**Crystals of two elements: Fermi velocity and density of states near the Fermi level**

Here we look at 10 crystals of two elements. For each one, the table gives the Fermi velocity and density of states near the Fermi level, calculated with r2SCAN+D4 using VASP. The crystal structures themselves come from an earlier relaxation with PBE, a separate method.

```
crystal    structure  mean Fermi velocity (×10⁵ m/s)  DOS within 0.2 eV of the Fermi level (states/eV per atom)
NaSb     zinc blende                             3.0                                                      1.993
Si3C            P3m1                             4.9                                                      0.183
CdTe       rock salt                             5.0                                                      0.342
Ca2N            R-3m                             5.1                                                      0.270
BaCu       CsCl type                             5.4                                                      0.906
CuAu          P4/mmm                            11.9                                                      0.296
CuAu2          P-3m1                            12.0                                                      0.272
InAg3     Cu3Au type                            12.8                                                      0.295
MgAu       CsCl type                            14.0                                                      0.274
AlIn          P4/mmm                            15.1                                                      0.413
```

Of all the crystals in the table, NaSb has the highest density of states near the Fermi level, 1.993 states/eV per atom, and Si3C has the lowest, 0.183 states/eV per atom. Knowing the density of states near the Fermi level of a crystal here does not tell you much about its Fermi velocity. The density of states near the Fermi level is almost equal for Ca2N (0.270 states/eV per atom) and CuAu2 (0.272 states/eV per atom). Their Fermi velocity, however, differs clearly, with 5.1 ×10⁵ m/s for Ca2N and 12.0 ×10⁵ m/s for CuAu2.